Lattice parameter a and formation energy of crystals of space group I4_1/a

Calculated values of lattice parameter a and formation energy for 8 crystals of space group I4_1/a are collected in the table. The calculations used MACE-MPA-0+D3(BJ) in MACE.

```
crystal,a (Å),formation energy (eV/atom)
ZrSiO4,4.7635,-3.294
HfSnO4,5.0995,-2.784
ZrGeO4,4.9155,-2.775
SiGeS4,4.8392,-0.540
ZrTiO4,4.9889,-3.392
ZrHfO4,5.0926,-3.661
HfGeO4,4.8859,-2.866
ThGeO4,5.1643,-3.017
```

Comparing the formation energy with the lattice parameter a row by row gives no clear pattern. With -0.540 eV/atom, SiGeS4 has the highest formation energy in the table, while ZrHfO4 has the lowest, -3.661 eV/atom. A mean formation energy of -2.300 eV/atom belongs to the 4 crystals that contain germanium. For the remaining crystals it is -3.283 eV/atom.